For this report, the band gap, mean nearest-neighbour distance and surface energy of 12 films with (110) faces that contain sulfur were calculated with PBE using GPAW 26.7.0, and the results are collected in the following table.

| crystal | crystal structure | film | band gap (eV) | mean nearest-neighbour distance (Å) | surface energy (J/m²) |
|---|---|---|---|---|---|
| LiGaS2(110) | I-42d | 6.0 Å | 2.7 | 2.28 | 0.5 |
| BeS(110) | zinc blende | 20.7 Å | 2.9 | 2.09 | 0.6 |
| AgGaS2(110) | I-42d | 8.2 Å | 1.6 | 2.33 | 0.3 |
| Li2S(110) | antifluorite | 8.1 Å | 3.6 | 2.41 | 0.5 |
| PbS(110) | rock salt | 4.3 Å | 1.8 | 2.73 | 0.2 |
| Pb2SeS(110) | P4/mmm | 12.2 Å | 1.1 | 2.79 | 0.1 |
| Na2S(110) | antifluorite | 11.6 Å | 2.2 | 2.79 | 0.4 |
| SiS2(110) | I-42d | 9.5 Å | 2.4 | 2.10 | 0.6 |
| CrS2(110) | I-42d | 9.0 Å | 0.0 | 2.14 | 0.3 |
| SrS(110) | rock salt | 8.5 Å | 2.2 | 2.89 | 0.8 |
| TiSnS4(110) | Imma | 7.6 Å | 0.6 | 2.40 | 0.3 |
| CuInS2(110) | I-42d | 9.9 Å | 0.6 | 2.33 | 0.4 |

In most cases, the crystals with a larger band gap are also the ones whose surface energy is higher, so the two properties tend to rise together. One exception can be seen when comparing Li2S(110) with SrS(110). Although Li2S(110) has the larger band gap (3.6 eV against 2.2 eV), its surface energy of 0.5 J/m² is lower than that of SrS(110), which is 0.8 J/m². At 3.6 eV, the band gap of Li2S(110) is the largest in the table, whereas CrS2(110) has the smallest band gap, with 0.0 eV.